Results for crystals of space group R-3m that contain arsenic: Fermi velocity and Young's modulus

The table lists 7 crystals of space group R-3m that contain arsenic with their Fermi velocity and Young's modulus. All values were calculated with PBEsol in VASP.

| crystal | mean Fermi velocity (×10⁵ m/s) | Young's modulus (GPa) |
|---|---|---|
| As | 16.03 | 94.7 |
| GaInAs2 | 7.95 | 66.5 |
| Al2AsP | 7.21 | 126.2 |
| In2AsP | 7.14 | 84.8 |
| Sc2AsS | 6.21 | 157.8 |
| Sc2AsSe | 5.81 | 140.3 |
| Sc2AsO | 4.28 | 170.8 |

On the whole, the Young's modulus is lower where the Fermi velocity is higher. This is a tendency, not a law. Compare As and GaInAs2. The Fermi velocity of As is higher, at 16.03 ×10⁵ m/s against 7.95 ×10⁵ m/s. Yet its Young's modulus is higher: 94.7 GPa against 66.5 GPa. The series Sc2AsO 170.8 GPa, Sc2AsS 157.8 GPa, Sc2AsSe 140.3 GPa follows one group downwards. At each step the Young's modulus becomes smaller.